**The lattice parameter a and formation energy of crystals of space group Pm-3m that contain carbon from calculation**

Every value in the table below is a calculated one: UPET 0.3.1 was used with PET-OMat-S to obtain the lattice parameter a and formation energy of 7 crystals of space group Pm-3m that contain carbon.

\begin{tabular}{lrr}
\hline
crystal & a (Å) & formation energy (eV/atom) \\
\hline
Hf4C3N & 4.6174 & -1.267 \\
Zr4C3N & 4.6808 & -1.185 \\
Ti4C3N & 4.3131 & -1.135 \\
Zr3TiC4 & 4.6322 & -0.842 \\
Ti3InC & 4.2464 & -0.574 \\
IrCo3C & 3.7783 & 0.273 \\
Ru4C & 3.9979 & 0.388 \\
\hline
\end{tabular}

A higher formation energy and a smaller lattice parameter a tend to go together in these crystals, even if not every crystal fits the pattern. Look at Zr4C3N and Hf4C3N to see that the rule is not strict: Zr4C3N has a higher formation energy (-1.185 eV/atom against -1.267 eV/atom), but a larger lattice parameter a (4.6808 Å against 4.6174 Å).